**Films with (11-20) faces: calculated density of states near the Fermi level, band gap and surface energy**

Here we give the density of states near the Fermi level, band gap and surface energy for 14 films with (11-20) faces. These are calculated values, obtained with PBE in SIESTA.

```
crystal	crystal structure	film	DOS within 0.2 eV of the Fermi level (states/eV per atom)	band gap (eV)	surface energy (J/m²)
PdTeSe(11-20)	P3m1	9.9 Å	0.29	0.0	0.60
InBP2(11-20)	P3m1	5.4 Å	0.29	0.0	0.24
SiGe2Pb(11-20)	R3m	12.7 Å	0.29	0.0	0.57
InSb2P3(11-20)	P-6m2	7.0 Å	0.29	0.0	0.17
AlAg(11-20)	R-3m	10.4 Å	0.38	0.0	0.93
MoPH(11-20)	P-6m2	9.1 Å	0.40	0.0	1.61
ZrHfN2(11-20)	P-6m2	9.5 Å	0.50	0.0	2.62
ZnCuS2(11-20)	P3m1	5.6 Å	0.50	0.0	0.54
NbVN2(11-20)	P-6m2	8.6 Å	0.65	0.0	2.94
LuRuS2(11-20)	R-3m	5.8 Å	0.66	0.0	0.95
MoN(11-20)	WC type	4.3 Å	0.73	0.0	2.11
Ni2Cu5(11-20)	R-3m	5.1 Å	0.84	0.0	2.18
CoNiPd(11-20)	P3m1	5.3 Å	1.24	0.0	1.99
RuMo(11-20)	WC type	4.2 Å	1.35	0.0	2.77
```

Where the density of states near the Fermi level is higher, the surface energy is usually higher too. CoNiPd(11-20) goes against the trend when set beside NbVN2(11-20). Its density of states near the Fermi level is higher, 1.24 states/eV per atom against 0.65 states/eV per atom, while its surface energy is lower, 1.99 J/m² against 2.94 J/m². Compare NbVN2(11-20) (density of states near the Fermi level 0.65 states/eV per atom, surface energy 2.94 J/m²) with LuRuS2(11-20) (density of states near the Fermi level 0.66 states/eV per atom, surface energy 0.95 J/m²). The density of states near the Fermi level nearly agrees, while the surface energy does not.